**Crystals that contain tin and their calculated band gap and effective hole mass**

PBE calculations with GPAW 26.7.0 were performed for 10 crystals that contain tin, and the resulting band gap and effective hole mass are given in the table. The mean atomic mass column is determined by the formula of each crystal, not by the calculations.

| crystal | band gap (eV) | mean atomic mass (u) | hole mass (mₑ) |
|---|---|---|---|
| Cs2Sn2I3Cl3 (Pmmm) | 0.32 | 99.0 | 0.057 |
| Tl2SnPbI6 (P4/mmm) | 0.73 | 149.6 | 0.079 |
| MgZn3Ge2Sn2N8 (P1) | 1.01 | 44.7 | 0.366 |
| Zn5SnS6 (P3m1) | 0.47 | 53.2 | 0.560 |
| HfSnS4 (Pc) | 0.40 | 70.9 | 0.588 |
| Ag2SnPbSe4 (I-4) | 0.49 | 107.2 | 0.732 |
| SiGe4SnN8 (C2/m) | 1.21 | 39.2 | 0.793 |
| MgSn5O6 (Cm) | 1.17 | 59.5 | 1.058 |
| Zn2GeSnO6 (Ima2) | 1.77 | 41.8 | 2.233 |
| BaSrMnSnO6 (P3m1) | 1.62 | 49.5 | 3.000 |

The effective hole masses range from 0.057 mₑ for Cs2Sn2I3Cl3 to 3.000 mₑ for BaSrMnSnO6. A larger band gap is generally accompanied by a larger effective hole mass, although the trend is not strict. An exception is provided by Tl2SnPbI6 and HfSnS4: Tl2SnPbI6 has the larger band gap (0.73 eV against 0.40 eV), yet its effective hole mass is smaller (0.079 mₑ against 0.588 mₑ). The synthesisability of these crystals is not addressed by calculations of this type, and a number of them are purely hypothetical.